## Crystals of space group P6/mmm: density and lattice parameter a

For this part of the report, 8 crystals of space group P6/mmm were calculated with MS2 in GPAW, and their density and lattice parameter a are given in the table. No calculation was needed for the mean atomic mass, as it was obtained from the formula of each crystal.

| crystal | density (g/cm³) | mean atomic mass (u) | a (Å) |
|---|---|---|---|
| LaAg2 | 8.20 | 118.2 | 4.78 |
| LaGa2 | 6.57 | 92.8 | 4.30 |
| LaCu2 | 7.30 | 88.7 | 4.28 |
| HfB2 | 11.36 | 66.7 | 3.11 |
| CaGa2 | 4.51 | 59.8 | 4.35 |
| LiGa2 | 4.91 | 48.8 | 4.37 |
| Ti | 4.69 | 47.9 | 4.57 |
| LaH2F | 3.80 | 40.0 | 4.17 |

Across the table, the mean atomic mass did not follow the lattice parameter a in any clear way.